The table lists the band gap and effective electron mass of 11 crystals of three elements, calculated with r2SCAN in VASP. All structures come from an earlier relaxation with PBE. No calculation is needed for the mean atomic mass, which the formula fixes.

```
crystal                    band gap (eV)  mean atomic mass (u)  electron mass (mₑ)
SiCO4 (P2_1)                       7.046                    17                0.55
AlNO4 (P3_121)                     5.963                    17                0.58
LuYO3 (R3c)                        5.123                    62                0.47
Cs4BaBr6 (R-3c)                    4.894                   104                0.40
CsBa2Br5 (I4/mcm)                  4.823                   101                0.81
Cs5ICl4 (P4/mmm)                   4.601                    93                0.46
Mg3BeO4 (Cm)                       4.418                    18                0.39
YAlO3 (cubic perovskite)           3.379                    33                0.48
LuNbO4 (P2_1)                      3.148                    55                2.06
CaTiO3 (cubic perovskite)          2.289                    27                0.60
Si10GeC (Cm)                       0.528                    30                0.31
```

At 2.06 mₑ, the effective electron mass of LuNbO4 is the largest in the table. That of Si10GeC, at 0.31 mₑ, is the smallest. The effective electron mass does not follow the band gap in any clear way here.